**Results for crystals that contain nitrogen: maximum zone-centre phonon frequency without LO shift and minimum direct gap**

r2SCAN calculations in the unnamed code gave the maximum zone-centre phonon frequency without LO shift and minimum direct gap listed here for 11 crystals that contain nitrogen.

| crystal | structure | max. phonon at Γ, no LO shift (cm⁻¹) | minimum direct gap (eV) |
|---|---|---|---|
| Si9Ge3N16 | P1 | 1032.94 | 4.620 |
| ScAlBN3 | P3m1 | 1055.35 | 3.160 |
| Al2Ga3N5 | Imm2 | 765.30 | 2.963 |
| GaN | wurtzite | 696.64 | 2.351 |
| YAlBN3 | P3m1 | 1068.08 | 2.341 |
| Al2InN3 | P6_3mc | 860.06 | 1.721 |
| Hf3N4 | Fd-3m | 817.88 | 1.449 |
| Au3N | ReO3 type | 440.40 | 1.447 |
| YSc2N3 | C2/m | 625.17 | 1.125 |
| Sc3InN4 | P4/mmm | 630.18 | 0.723 |
| Al2PN | Pmn2_1 | 636.14 | 0.665 |

A tendency showed between maximum zone-centre phonon frequency without LO shift and minimum direct gap: the two mostly rose together. The comparison of Al2PN with Au3N ran the other way. With 636.14 cm⁻¹ against 440.40 cm⁻¹, Al2PN had the higher maximum zone-centre phonon frequency without LO shift, yet its minimum direct gap of 0.665 eV was smaller than the 1.447 eV of Au3N. YAlBN3 and Si9Ge3N16 were a further exception: YAlBN3 had the higher maximum zone-centre phonon frequency without LO shift (1068.08 cm⁻¹ against 1032.94 cm⁻¹), yet its minimum direct gap was smaller than that of Si9Ge3N16 (2.341 eV against 4.620 eV). In minimum direct gap, the table spanned 0.665 eV (Al2PN) to 4.620 eV (Si9Ge3N16).